The following table contains calculated values of the volume per atom and density for 7 crystals that contain oxygen. The calculations were carried out in MACE 0.3.16 with MACE-MPA-0. The mean atomic mass is included for reference. It is obtained from the formula, not from the calculations.

| crystal | volume per atom (Å³) | mean atomic mass (u) | density (g/cm³) |
|---|---|---|---|
| La2O3 (R-3c) | 17.84 | 65.2 | 6.1 |
| Ba2NbSbO6 (P4/mmm) | 15.54 | 58.5 | 6.3 |
| La2TaAlO7 (Cmmm) | 14.49 | 54.3 | 6.2 |
| InAgMo2O8 (I-4) | 12.97 | 45.2 | 5.8 |
| MgZn2CdO4 (C2) | 14.03 | 41.4 | 4.9 |
| LuYAl2O6 (I-42m) | 10.11 | 41.4 | 6.8 |
| Be5CdO6 (Cm) | 8.48 | 21.1 | 4.1 |

La2O3 is found to have the largest volume per atom in the table (17.84 Å³), while Be5CdO6 has the smallest (8.48 Å³). As a rule, the crystals with the larger volume per atom are also those with the higher mean atomic mass. An exception is found in MgZn2CdO4 and InAgMo2O8: MgZn2CdO4 has the larger volume per atom of the two (14.03 Å³ against 12.97 Å³), yet its mean atomic mass is lower than that of InAgMo2O8 (41.4 u against 45.2 u).